For 13 films that contain silver, maximum atomic spin moment and density of states near the Fermi level were calculated with PBEsol using VASP. The results are given below.

| crystal | crystal structure | film | max. spin moment of an atom (μB) | DOS within 0.2 eV of the Fermi level (states/eV per atom) |
|---|---|---|---|---|
| Cr2Ag3AuO4(10-10) | – | 10 Å, Au at the surface | 2.65 | 0.301 |
| Ba2CoAg2Se2O2(100) | I4/mmm | 4.0 Å | 2.29 | 0.362 |
| Mn2AgPdAs2(001) | P-4m2 | 13.0 Å | 4.02 | 0.427 |
| CrAgTe2(11-20) | P-3m1 | 4.2 Å | 3.12 | 0.510 |
| Al13Co6Ni3Ag2Ir6(110) | – | 8 Å, Ag at the surface | 1.14 | 0.566 |
| Fe3Co5Ag2(110) | – | 10 Å, Ag at the surface | 2.66 | 0.805 |
| CoCuAg(11-20) | P3m1 | 6.6 Å | 1.79 | 0.875 |
| CoAg2Sn(110) | F-43m | 9.0 Å | 1.12 | 1.032 |
| Co3Ag(100) | Pmmn | 6.2 Å | 1.78 | 1.035 |
| Ti3Ag2Au4(001) | – | 13 Å, Ag at the surface | 0.55 | 1.056 |
| Co3AgPd(001) | – | 8 Å, Ag at the surface | 1.85 | 1.118 |
| Ni2Ag3Pt3(111) | – | 9 Å, Pt at the surface | 0.58 | 1.208 |
| Ni6CuAg(111) | – | 8 Å, Ag at the surface | 0.51 | 1.322 |

Of all entries, Mn2AgPdAs2(001) shows the largest maximum atomic spin moment (4.02 μB) and Ni6CuAg(111) the smallest (0.51 μB). A larger maximum atomic spin moment mostly goes with a lower density of states near the Fermi level in this table.

Compared with Al13Co6Ni3Ag2Ir6(110), Co3AgPd(001) has a larger maximum atomic spin moment (1.85 μB against 1.14 μB) but a higher density of states near the Fermi level (1.118 states/eV per atom against 0.566 states/eV per atom), contrary to the tendency. Of the crystals listed, 3 contain nickel. Their mean maximum atomic spin moment is 0.74 μB, against 2.18 μB for the others. The maximum atomic spin moment of Cr2Ag3AuO4(10-10) (2.65 μB) is close to that of Fe3Co5Ag2(110) (2.66 μB), while their densities of states near the Fermi level are 0.301 states/eV per atom and 0.805 states/eV per atom.